Substitution energy and distance to the site's neighbours of point defects in crystals that contain phosphorus

With MACE-MPA-0 in MACE, the substitution energy and distance to the site's neighbours were calculated for 11 point defects in crystals that contain phosphorus. The results are listed in the table.

```
crystal	crystal structure	defect	substitution energy (eV)	mean distance to neighbours (Å)
InP	rock salt	Cl-doped, cell of 32 atoms	-2.0	2.94
NaPN2	I-42d	Si-doped, cell of 32 atoms	-1.3	1.73
Ga2PN	P3m1	S-doped, cell of 32 atoms	-0.6	2.43
In2AsP	R3m	Mg-doped, cell of 28 atoms	-0.5	2.60
Al5Ga3P8	P3m1	S-doped, cell of 32 atoms	-0.4	2.47
Ga3InAs3P	Pm	Te-doped, cell of 32 atoms	0.1	2.78
AlInP2	P-4m2	Mg-doped, cell of 32 atoms	0.3	2.52
GaP	zinc blende	Te-doped, cell of 32 atoms	0.4	2.67
AlGa3P4	P-43m	Sn-doped, cell of 32 atoms	1.0	2.54
WP2	Cmc2_1	Ge-doped, cell of 36 atoms	1.1	2.28
GaInP2	P-4m2	Pb-doped, cell of 32 atoms	1.4	2.70
```

No clear tendency links the distance to the site's neighbours to the substitution energy in these data. The substitution energy ranges from −2.0 eV for Cl-doped InP to 1.4 eV for Pb-doped GaInP2. The defect energies are for neutral defects, with atoms exchanged with the pure elements.